For 13 nitrogen vacancies in crystals that contain nitrogen, the outward shift of the neighbours, maximum shift of a host atom and defect formation energy were calculated with PBEsol using VASP 6.6.1, and the results are collected in the following table.

| crystal | crystal structure | defect | mean outward shift of neighbours (Å) | max. shift of a host atom (Å) | defect formation energy (eV) |
|---|---|---|---|---|---|
| Si5GeN8 | Pm | N vacancy (site 6 of 8), cell of 27 atoms | -0.05 | 0.08 | 5.6 |
| AlGa5N6 | P31m | N vacancy (site 3 of 3), cell of 35 atoms | -0.06 | 0.08 | 4.4 |
| Sc2AlN3 | P-3m1 | N vacancy (next to 6 Sc), cell of 23 atoms | 0.05 | 0.05 | 4.2 |
| AlGa3As2N2 | Cmm2 | N vacancy, cell of 31 atoms | 0.01 | 0.45 | 1.6 |
| SiGeSnN4 | Cc | N vacancy (site 2 of 4), cell of 27 atoms | -0.09 | 0.44 | 2.0 |
| AlIn2N3 | Imm2 | N vacancy (next to 1 Al), cell of 29 atoms | 0.21 | 0.21 | 2.3 |
| GaAlN2 | P3m1 | N vacancy (site 4 of 6), cell of 47 atoms | -0.07 | 0.08 | 3.7 |
| Ga2CuSiN4 | P-6m2 | N vacancy (next to 3 Cu), cell of 31 atoms | -0.34 | 0.34 | -0.2 |
| ScAlN2 | C2/m | N vacancy (next to 4 Al and 2 Sc), cell of 31 atoms | 0.06 | 0.10 | 3.6 |
| Zr3Ge3N8 | R3 | N vacancy (next to 1 Ge), cell of 27 atoms | -0.17 | 0.21 | 2.2 |
| Sc4AlN5 | C2/m | N vacancy (next to 1 Al and 5 Sc), cell of 29 atoms | 0.08 | 0.12 | 3.4 |
| MgGeN2 | P3m1 | N vacancy (next to 3 Ge and 1 Mg), cell of 35 atoms | -0.01 | 0.06 | 2.6 |
| Zr4CN3 | Pm-3m | N vacancy, cell of 31 atoms | 0.09 | 0.09 | 3.6 |

The defect formation energy and the maximum shift of a host atom tend to move in opposite directions: most crystals with a higher defect formation energy have a smaller maximum shift of a host atom. Not every pair follows this rule. With 3.6 eV against 2.6 eV, the N vacancy in ScAlN2 has a higher defect formation energy than the N vacancy in MgGeN2, but its maximum shift of a host atom is larger: 0.10 Å compared with 0.06 Å. Among the crystals in the table, the N vacancy in AlGa3As2N2 has the largest maximum shift of a host atom, at 0.45 Å, and the N vacancy in Sc2AlN3 the smallest, at 0.05 Å. Defect energies here refer to neutral defects and to atoms exchanged with the pure elements.